### Computed density and mean nearest-neighbour distance for crystals of four elements

Using PBEsol as implemented in VASP 6.6.1, we computed the density and mean nearest-neighbour distance of 13 crystals of four elements. The table below summarizes these values. The mean atomic mass is included for reference and is obtained from the formula alone, not from the calculations.

<table>
<tr><th>crystal</th><th>structure</th><th>density (g/cm³)</th><th>mean atomic mass (u)</th><th>mean nearest-neighbour distance (Å)</th></tr>
<tr><td>AlGaAg2Te4</td><td>P3m1</td><td>5.613</td><td>102.86</td><td>2.633</td></tr>
<tr><td>Sr4InAuN2</td><td>Amm2</td><td>5.935</td><td>86.29</td><td>2.628</td></tr>
<tr><td>Zn4Cd4Te5S3</td><td>P3m1</td><td>5.459</td><td>90.33</td><td>2.551</td></tr>
<tr><td>Ga3In3As5P</td><td>Cm</td><td>5.313</td><td>79.93</td><td>2.486</td></tr>
<tr><td>Al2Ga2Bi2Se9</td><td>Pbam</td><td>5.459</td><td>88.14</td><td>2.471</td></tr>
<tr><td>Al2GaSbP2</td><td>P3m1</td><td>3.705</td><td>51.23</td><td>2.406</td></tr>
<tr><td>AlGaTeS2</td><td>P4_3</td><td>3.826</td><td>57.69</td><td>2.338</td></tr>
<tr><td>Ca2TiTaO6</td><td>I4/m</td><td>5.742</td><td>40.50</td><td>2.068</td></tr>
<tr><td>TiTaNbN3</td><td>P-62c</td><td>9.278</td><td>60.62</td><td>2.063</td></tr>
<tr><td>CaNdV2O5</td><td>P4/mmm</td><td>5.874</td><td>40.69</td><td>2.055</td></tr>
<tr><td>Y2AlGaN4</td><td>P3m1</td><td>4.802</td><td>41.32</td><td>2.021</td></tr>
<tr><td>BaGaBO4</td><td>Pnma</td><td>5.416</td><td>40.27</td><td>1.683</td></tr>
<tr><td>ZrWH2O6</td><td>R-3</td><td>6.807</td><td>37.31</td><td>1.560</td></tr>
</table>

In general, the mean nearest-neighbour distance is larger where the mean atomic mass is higher, although the trend is not strict. An exception is TiTaNbN3: its mean atomic mass is higher than that of Al2GaSbP2 (60.62 u against 51.23 u), yet its mean nearest-neighbour distance is smaller (2.063 Å against 2.406 Å). The largest mean nearest-neighbour distance in the table belongs to AlGaAg2Te4 (2.633 Å), and the smallest belongs to ZrWH2O6 (1.560 Å).